**The volume per atom and density of crystals of space group P-3m1**

This section treats 10 crystals of space group P-3m1. The table gives their volume per atom and density, each computed with PBE in VASP 6.6.1.

```
crystal     volume per atom (Å³)  density (g/cm³)
Mg2Ti2O3                    10.9              4.2
Sn5H                        33.9              4.9
Sn2H3Br                     17.1              5.2
Ti2Ga3                      18.1              5.6
Sn3Sb2                      31.5              6.3
Nb2H3                        8.8              7.1
Tl2Cu2GeTe                  26.3              7.8
Co3C2                        8.6              7.8
Be3Au2                      14.0             10.0
Pb8H                        29.0             10.6
```

We find no clear connection between the density and the volume per atom of these crystals. Density follows directly from two quantities: the mean atomic mass and the volume per atom. Dividing the first, in u, by the second, in Å³, and multiplying by 1.6605 yields g/cm³. For the 3 crystals that contain tin, the density averages 5.5 g/cm³. The remaining crystals average 7.6 g/cm³.